The minimum direct gap, Debye temperature and lattice parameter a of 7 crystals of space group P3m1 appear in the table that follows. They come from calculations with r2SCAN+D3(BJ)-ATM, carried out in the unnamed plane-wave code.

| crystal | minimum direct gap (eV) | elastic Debye temperature (K) | a (Å) |
|---|---|---|---|
| Al3Sb2As | 0.723 | 321.8 | 4.222 |
| Al2SbAs | 1.032 | 342.3 | 4.175 |
| Al2InSbP2 | 1.035 | 350.5 | 4.122 |
| Al3AsP2 | 2.917 | 498.4 | 3.907 |
| ScInN2 | 1.822 | 419.7 | 3.540 |
| GaBPN | 0.761 | 779.9 | 3.180 |
| AlBPN | 1.690 | 949.2 | 3.152 |

Looking down the Debye temperature column, the values run from 321.8 K for Al3Sb2As up to 949.2 K for AlBPN. The lattice parameter a and the Debye temperature broadly move in opposite directions: the crystals with a larger lattice parameter a are, for the most part, those with a lower Debye temperature. Compare Al3AsP2 with ScInN2: Al3AsP2 has the larger lattice parameter a, 3.907 Å as against 3.540 Å, and yet its Debye temperature (498.4 K) is higher than that of ScInN2 (419.7 K). If we group together the 3 crystals that contain nitrogen, their Debye temperatures average 716.3 K. The other crystals average 378.2 K. It should be borne in mind that such calculations cannot tell us whether every one of these crystals can be made. Some exist only on paper.